For 11 crystals that contain iridium, the Poisson's ratio and volume per atom were calculated with PET-OMat-S using UPET 0.3.1. The values are given below.

```
crystal	Poisson's ratio	volume per atom (Å³)
MnIrB4 (Pmm2)	0.2731	8.59
Ti2TaIrO8 (Pmmm)	0.3202	11.17
AlCoCuIr (F-43m)	0.3439	12.65
Ni2IrSi2Ge (Pm)	0.3226	13.04
TaNiIr2Si4 (Pm)	0.4264	14.23
Ir2P (antifluorite)	0.3691	14.56
CoIr2Si6 (P-3m1)	0.3805	14.71
CoIr2RuSi8 (P2/m)	0.3720	14.92
Pd3Ir (Cu3Au type)	0.3318	14.98
Pt2Ir2SiGe3 (Pm)	0.3090	16.06
LiIn2Ir (Heusler)	0.3394	17.52
```

When Poisson's ratio is compared with volume per atom, no clear pattern is found for these crystals.